## Crystals of space group C2/m that contain oxygen: minimum direct gaps

Using VASP with DD-r2SCANH, the minimum direct gaps were calculated for 10 crystals of space group C2/m that contain oxygen. The table shows the results. The crystal structures were relaxed beforehand with r2SCAN, a different method from the one used for these values. Mean atomic masses come straight from the formula, not from the calculations.

```
crystal     mean atomic mass (u)  minimum direct gap (eV)
Y2ScAu3O6                     76                     3.97
Y2ScAg3O6                     54                     4.39
AlGa2Ag3O6                    49                     2.98
Lu2Si2O7                      47                     8.26
Y2ScCu3O6                     42                     4.43
Ga2O3                         37                     5.51
Na3Y2ScO6                     32                     7.71
Y2Si2O7                       31                     8.31
Ca3V2O8                       27                     6.30
Sc2Si2O7                      23                     8.32
```

At the top of the range of minimum direct gap is Sc2Si2O7 with 8.32 eV. At the bottom is AlGa2Ag3O6 with 2.98 eV. A higher mean atomic mass mostly goes with a smaller minimum direct gap in this table. Against this tendency, Lu2Si2O7 has a higher mean atomic mass than Ga2O3 (47 u against 37 u) and still a larger minimum direct gap (8.26 eV against 5.51 eV). A mean minimum direct gap of 8.30 eV is found for the 3 crystals that contain silicon, and one of 5.04 eV for the others.